Calculated maximum atomic spin moment and gap between filled and empty levels of point defects in crystals that contain chlorine

For 8 point defects in crystals that contain chlorine, the table lists maximum atomic spin moment and gap between filled and empty levels. These are calculated values, obtained with PBE+D3(BJ) in Quantum ESPRESSO.

```
crystal       crystal structure                                                                               defect  max. spin moment of an atom (μB)  gap between filled and empty levels (eV)
MgCl2                      R-3m                                                         Cl vacancy, cell of 35 atoms                             0.043                                     1.015
AlCl3                      C2/m  Cl vacancy (site 2 of 2), +2.4% biaxial strain in the (001) plane, cell of 31 atoms                             0.092                                     0.987
AlClO                      Pmmn                                                            N-doped, cell of 24 atoms                             0.502                                     0.824
CdCl2                      R-3m                                                                             8.33% Sb                             0.337                                     0.732
Pb2I3Cl                    P3m1                                                     H interstitial, cell of 37 atoms                             0.147                                     0.188
BiSCl                      Pnma                                                           Sb-doped, cell of 24 atoms                             0.207                                     0.117
Ca2H2BrCl                  P4mm                                                            S-doped, cell of 24 atoms                             0.509                                     0.000
Cu3BiSe2ClO8               Pmmn                                                  Cu-on-Se antisite, cell of 30 atoms                             0.575                                     0.000
```

The maximum atomic spin moment is largest for the Cu-on-Se antisite in Cu3BiSe2ClO8, at 0.575 μB, and smallest for the Cl vacancy in MgCl2, at 0.043 μB. There is a general tendency for the gap between filled and empty levels to be smaller where the maximum atomic spin moment is larger. N-doped AlClO has a larger maximum atomic spin moment than the H interstitial in Pb2I3Cl (0.502 μB against 0.147 μB), but its gap between filled and empty levels, 0.824 eV, is larger than that of the H interstitial in Pb2I3Cl, 0.188 eV.